Sheets that contain titanium: work function and mean nearest-neighbour distance

The work function and mean nearest-neighbour distance were calculated for 21 sheets that contain titanium. The method is PBE+D3(BJ). The program is GPAW.

| crystal | form | work function (eV) | mean nearest-neighbour distance (Å) |
|---|---|---|---|
| TiSeS | 3 layers | 5.386 | 2.454 |
| TiBr3 | 2 layers | 4.938 | 2.545 |
| ZrHfTiSe6 | 2 layers | 5.328 | 2.597 |
| TiVS4 | single layer | 5.598 | 2.371 |
| TiSe2 | 5 layers | 5.334 | 2.543 |
| ZrTiAs2Br2 | 2 layers | 4.880 | 2.587 |
| TiSnSe3S | single layer | 5.630 | 2.542 |
| TiCl3 | single layer | 5.210 | 2.415 |
| ZrTiSe2S2 | single layer | 5.427 | 2.499 |
| Ti2Se3S | single layer | 5.408 | 2.475 |
| TiTaSe2S2 | 2 layers | 5.099 | 2.480 |
| Ti3SnS8 | single layer | 6.049 | 2.447 |
| TiPBr | 2 layers | 5.487 | 2.479 |
| TiTe2 | turned 180°, Te over a deeper Te | 4.781 | 2.751 |
| TiMoS4 | single layer | 6.115 | 2.404 |
| TiSnSe2S2 | single layer | 5.828 | 2.506 |
| ZrTiTe4 | single layer | 4.846 | 2.799 |
| HfTiSe2S2 | single layer | 5.380 | 2.499 |
| TiS2 | parallel, S over Ti | 5.828 | 2.414 |
| Hf2TiSe6 | single layer | 5.242 | 2.602 |
| ZrTiSe4 | single layer | 5.318 | 2.592 |

The mean nearest-neighbour distance and the work function tend to move in opposite directions. A larger mean nearest-neighbour distance mostly goes with a smaller work function. Compare TiSnSe3S and TiCl3. TiSnSe3S has a larger mean nearest-neighbour distance, 2.542 Å against 2.415 Å. Yet its work function is larger, 5.630 eV against 5.210 eV.